# Maximum zone-centre phonon frequency without LO shift and Poisson's ratio of crystals of space group P2_1/c

The table below gives the maximum zone-centre phonon frequency without LO shift and Poisson's ratio of 12 crystals of space group P2_1/c. All values come from SevenNet-l3i5 calculations carried out in SevenNet 0.13.0.

<table>
<tr><th>crystal</th><th>max. phonon at Γ, no LO shift (cm⁻¹)</th><th>Poisson's ratio</th></tr>
<tr><td>PdPtTe4</td><td>156</td><td>0.416</td></tr>
<tr><td>LaLuAl2O6</td><td>819</td><td>0.298</td></tr>
<tr><td>CoAgBi4</td><td>203</td><td>0.436</td></tr>
<tr><td>ScTaO4</td><td>822</td><td>0.296</td></tr>
<tr><td>LuYAl2O6</td><td>819</td><td>0.299</td></tr>
<tr><td>NbAlO4</td><td>767</td><td>0.300</td></tr>
<tr><td>TaNbO4</td><td>644</td><td>0.357</td></tr>
<tr><td>ZnSnN2</td><td>628</td><td>0.324</td></tr>
<tr><td>NaBO2</td><td>1408</td><td>0.293</td></tr>
<tr><td>NbGaO4</td><td>711</td><td>0.333</td></tr>
<tr><td>HfSe2O6</td><td>901</td><td>0.266</td></tr>
<tr><td>ZnP4</td><td>413</td><td>0.347</td></tr>
</table>

Crystals with a higher Poisson's ratio mostly have a lower maximum zone-centre phonon frequency without LO shift. Compare CoAgBi4 with PdPtTe4. The Poisson's ratio of CoAgBi4 is higher (0.436 against 0.416), while its maximum zone-centre phonon frequency without LO shift is higher (203 cm⁻¹ against 156 cm⁻¹). A near match in Poisson's ratio between ScTaO4 (0.296) and NaBO2 (0.293) does not carry over to the maximum zone-centre phonon frequency without LO shift, which is 822 cm⁻¹ for the one and 1408 cm⁻¹ for the other.